### Films with (111) faces compared by mean nearest-neighbour distance and surface energy

The table covers 11 films with (111) faces. Each row gives mean nearest-neighbour distance and surface energy as calculated with PET-OMat-S, using UPET 0.3.1.

```
crystal     crystal structure    film  mean nearest-neighbour distance (Å)  surface energy (J/m²)
Ti2Ni(111)       antifluorite   6.7 Å                               2.4898                   1.26
TiPt3(111)         Cu3Au type   6.8 Å                               2.7349                   1.68
La3In(111)         Cu3Au type   8.8 Å                               3.4839                   0.61
Ag2Ru(111)       antifluorite  14.4 Å                               2.6644                   0.77
Mo(111)                   bcc   6.3 Å                               2.5974                   3.04
Co(111)                   fcc  16.2 Å                               2.4612                   2.06
Cr(111)                   bcc   9.9 Å                               2.3405                   3.57
Ba2Si(111)       antifluorite   4.6 Å                               3.5283                   0.28
Fe(111)                   bcc  14.6 Å                               2.4146                   2.76
Ta(111)                   bcc   6.6 Å                               2.7229                   2.62
FeNi3(111)         Cu3Au type  10.2 Å                               2.4656                   2.09
```

Ba2Si(111) has the largest mean nearest-neighbour distance in the table, 3.5283 Å, and Cr(111) the smallest, 2.3405 Å. On the whole, the surface energy falls as the mean nearest-neighbour distance rises: where the mean nearest-neighbour distance is larger, the surface energy tends to be lower. Mo(111) and Co(111) go against this: Mo(111) has the larger mean nearest-neighbour distance (2.5974 Å against 2.4612 Å), yet its surface energy is higher, 3.04 J/m² against 2.06 J/m².